## Crystals of space group Pmmm compared by transverse speed of sound and volume per atom

The following table gives calculated values of transverse speed of sound and volume per atom for 13 crystals of space group Pmmm. All values were obtained with SevenNet-l3i5 in SevenNet.

| crystal | transverse speed of sound (km/s) | volume per atom (Å³) |
|---|---|---|
| SiGe2SnO8 | 4.588 | 10.04 |
| HfTi2SiO8 | 4.264 | 10.67 |
| Fe3CoNi8 | 3.105 | 11.03 |
| Mn3Fe9Co4 | 2.751 | 11.35 |
| Hf2SiSnO8 | 3.593 | 11.61 |
| Fe3Ni8Au | 2.601 | 11.71 |
| BaSrHfTiO6 | 3.783 | 13.61 |
| FeNiPt2 | 2.232 | 13.63 |
| FeCoAuPd | 2.127 | 14.24 |
| AlCuAgPt | 1.901 | 14.76 |
| GaCuAgPt | 1.582 | 14.96 |
| InCuAgPt | 1.500 | 16.57 |
| NiPd2Pt2Ge | 1.357 | 16.60 |

A higher transverse speed of sound is, for the most part, accompanied by a smaller volume per atom. BaSrHfTiO6 departs from this trend. Its transverse speed of sound is higher than that of Mn3Fe9Co4 (3.783 km/s against 2.751 km/s), yet its volume per atom is larger (13.61 Å³ against 11.35 Å³). Of the crystals in the table, 4 contain oxygen. Their mean transverse speed of sound is 4.057 km/s, while that of the remaining crystals is 2.128 km/s. Within this set, the highest transverse speed of sound belongs to SiGe2SnO8 (4.588 km/s), while the lowest transverse speed of sound is found for NiPd2Pt2Ge (1.357 km/s). The series AlCuAgPt 1.901 km/s, GaCuAgPt 1.582 km/s, InCuAgPt 1.500 km/s, in which one element descends its group, shows a transverse speed of sound that decreases throughout.